The table lists maximum atomic spin moment and substitution energy for 11 point defects in crystals that contain cobalt. All values were calculated with PBEsol in the unnamed plane-wave code.

```
crystal,crystal structure,defect,max. spin moment of an atom (μB),substitution energy (eV)
Fe2CoPd,P4/mmm,"Al-doped, cell of 32 atoms",2.80,-1.52
Li4Co3OF8,Cm,"Mn-doped, cell of 48 atoms",3.17,-1.48
FeCoNi,I4mm,"Al-doped, cell of 27 atoms",2.44,-1.27
Zn3CoO4,Pm,"B-doped, cell of 32 atoms",2.14,-0.84
TiAlCo2,Heusler,"Ir-doped, cell of 32 atoms",0.65,-0.62
Co,hcp,"Ge-doped, cell of 36 atoms",1.66,-0.58
CoNiCu4,R-3m,"Pd-doped, cell of 24 atoms",1.48,-0.28
NbAlCo2,Heusler,"Ge-doped, cell of 32 atoms",1.06,0.57
FeCo2Si,Heusler,"Al-doped, cell of 32 atoms",2.70,1.25
TaAlCo2,Heusler,"Hg-doped, cell of 32 atoms",0.95,1.88
Al2GaCo3,P4/mmm,"Pb-doped, cell of 24 atoms",0.25,3.09
```

Mn-doped Li4Co3OF8 has the largest maximum atomic spin moment, at 3.17 μB. Pb-doped Al2GaCo3 has the smallest, at 0.25 μB. Sort the crystals by maximum atomic spin moment. The substitution energy then mostly falls along the list. So a larger maximum atomic spin moment tends to go with a lower substitution energy.

Compare Al-doped FeCo2Si with Ir-doped TiAlCo2. Al-doped FeCo2Si has the larger maximum atomic spin moment: 2.70 μB against 0.65 μB. Its substitution energy is higher, though: 1.25 eV against −0.62 eV. The mean maximum atomic spin moment is 0.73 μB for the 4 crystals that contain aluminium, and 2.34 μB for the others. Defect energies are given for neutral defects, with atoms taken from or added to the pure elements.